Calculated volume per atom and bulk modulus of crystals of three elements

Table 1 lists the volume per atom and bulk modulus of 13 crystals of three elements. I calculated all values with PET-MAD-S 1.6+D3(BJ) in UPET 0.3.1.

| crystal | structure | volume per atom (Å³) | bulk modulus (GPa) |
|---|---|---|---|
| HfSi3O8 | P2/m | 8.84 | 278 |
| Si3Ge3N8 | C2 | 10.26 | 246 |
| Sc5In2N7 | C2/m | 11.53 | 199 |
| Si3PbC4 | P3m1 | 12.07 | 176 |
| HfSiO4 | F-43m | 22.82 | 110 |
| Sr2CaF6 | P-3m1 | 15.17 | 78 |
| PdPtTe4 | P2_1/c | 24.46 | 77 |
| KLuS2 | R-3m | 24.04 | 51 |
| RbLaF4 | R-3m | 18.72 | 49 |
| Ga2HgS4 | Aem2 | 22.33 | 44 |
| TiSn2S6 | C2/m | 21.79 | 38 |
| Hf4TiSe10 | C2/m | 24.46 | 37 |
| Ga2TeSe | P3m1 | 27.29 | 29 |

I find the highest bulk modulus for HfSi3O8 (278 GPa) and the lowest bulk modulus for Ga2TeSe (29 GPa). On the whole, the volume per atom falls as the bulk modulus rises: where the bulk modulus is higher, the volume per atom is mostly smaller. An exception is PdPtTe4: its bulk modulus of 77 GPa is higher than that of TiSn2S6 (38 GPa), but its volume per atom is larger, 24.46 Å³ compared with 21.79 Å³. I find a mean bulk modulus of 202 GPa for the 4 crystals that contain silicon, and of 67 GPa for the rest.